**Point defects in crystals that contain indium: calculated change in volume per atom and distance to the site's neighbours**

Table 1 gives calculated values of change in volume per atom and distance to the site's neighbours for 9 point defects in crystals that contain indium. The calculations used PBE and were run in GPAW 26.7.0.

| crystal | crystal structure | defect | change in volume (%) | mean distance to neighbours (Å) |
|---|---|---|---|---|
| InSb | Cmc2_1 | 25% Ti, +3.6% biaxial strain in the (11-20) plane | -2.63 | 2.8084 |
| AlGa2InSb4 | P3m1 | As-doped, cell of 32 atoms | -1.39 | 2.5732 |
| Ga2In3 | I4/mmm | Mg-doped, cell of 25 atoms | -1.20 | 3.3117 |
| GaInSb2 | P-4m2 | 25% Cd | -0.79 | 2.7929 |
| In5Sb3As2 | R3m | Sn-doped, cell of 30 atoms | -0.07 | 2.7967 |
| In6Ni5Ag | Pmmm | 16.7% Cd | -0.02 | 2.7262 |
| GaInAs2 | R3m | 14.3% Sn, +0.8% biaxial strain in the (0001) plane | 0.61 | 2.6659 |
| LiIn2 | CdI2 type | 25% Ga | 1.44 | 3.1826 |
| GaInS3 | R3c | Pb-doped, cell of 30 atoms | 1.77 | 2.7997 |

- No systematic trend links the distance to the site's neighbours to the change in volume per atom in this set.
- With 2.7967 Å and 2.7997 Å, the distances to the site's neighbours of Sn-doped In5Sb3As2 and Pb-doped GaInS3 are close. Their changes in volume per atom of -0.07 % and 1.77 % are not.
- Of the crystals listed, Mg-doped Ga2In3 has the largest distance to the site's neighbours, at 3.3117 Å. The smallest distance to the site's neighbours belongs to As-doped AlGa2InSb4, at 2.5732 Å.